# Crystals of space group R3 that contain oxygen: calculated band gaps

For 14 crystals of space group R3 that contain oxygen, the band gaps were calculated with revTPSS using VASP, and the results are collected in the following table. All structures entering these calculations had previously been relaxed with PBEsol. The column for the mean atomic mass requires no calculation, as its values are determined by the chemical formula alone.

| crystal | band gap (eV) | mean atomic mass (u) |
|---|---|---|
| TaNbAg2O6 | 1.66 | 59 |
| GaIn3O6 | 1.42 | 51 |
| Li2BiSbO6 | 1.90 | 44 |
| AlGaIn2O6 | 2.21 | 42 |
| KLiTaNbO6 | 2.81 | 42 |
| NaNb2CuO6 | 0.86 | 37 |
| LaSc2AlO6 | 4.31 | 35 |
| Sc2AlInO6 | 3.90 | 33 |
| ScAl2InO6 | 3.53 | 31 |
| Al3InO6 | 3.80 | 29 |
| ScAl2GaO6 | 4.80 | 26 |
| Sc3AlO6 | 4.60 | 26 |
| Li2NbVO6 | 2.65 | 25 |
| Al3GaO6 | 4.96 | 25 |

At 4.96 eV, the band gap of Al3GaO6 is largest among these crystals, and at 0.86 eV, that of NaNb2CuO6 is smallest. In these crystals, a larger band gap generally goes along with a lower mean atomic mass. The trend does not hold for every pair. For LaSc2AlO6 the band gap is 4.31 eV, larger than the 2.65 eV of Li2NbVO6, but the mean atomic mass of LaSc2AlO6 is 35 u, which is higher than the 25 u found for Li2NbVO6. The same kind of departure appears for Li2BiSbO6 and NaNb2CuO6. The band gap is larger for Li2BiSbO6 than for NaNb2CuO6 (1.90 eV and 0.86 eV), and yet the mean atomic mass of Li2BiSbO6 is higher (44 u, compared with 37 u).